## Calculated band gaps of crystals of space group I-4

The table below lists the band gaps of 9 crystals of space group I-4, calculated with AM05 in Quantum ESPRESSO. Before these calculations, the structures had been relaxed with a different method, PBEsol. Unlike the other columns, the mean atomic mass comes from the chemical formula, not from the calculations.

\begin{tabular}{lrr}
\hline
crystal & mean atomic mass (u) & band gap (eV) \\
\hline
AlGaAg2Te4 & 103 & 0.695 \\
Ga2CdSe4 & 81 & 1.441 \\
Mg2HfSiAs4 & 69 & 0.951 \\
AlPSe4 & 62 & 1.089 \\
ZrHfTiSiS8 & 50 & 0.536 \\
ZrHfTiSiO8 & 39 & 3.208 \\
Mg2SiSnN4 & 31 & 2.128 \\
ZrSi2GeO8 & 29 & 2.396 \\
AlPO4 & 20 & 5.884 \\
\hline
\end{tabular}

Start with the extremes: the band gap is largest for AlPO4, at 5.884 eV, and smallest for ZrHfTiSiS8, at 0.536 eV. As a rule, the larger the band gap, the lower the mean atomic mass, though not without exceptions. Not every pair follows this. For Ga2CdSe4 and ZrHfTiSiS8 the band gap is 1.441 eV and 0.536 eV, and the mean atomic mass is 81 u and 50 u, so Ga2CdSe4 has the larger band gap but the higher mean atomic mass. With AM05, calculated band gaps tend to come out smaller than measured ones.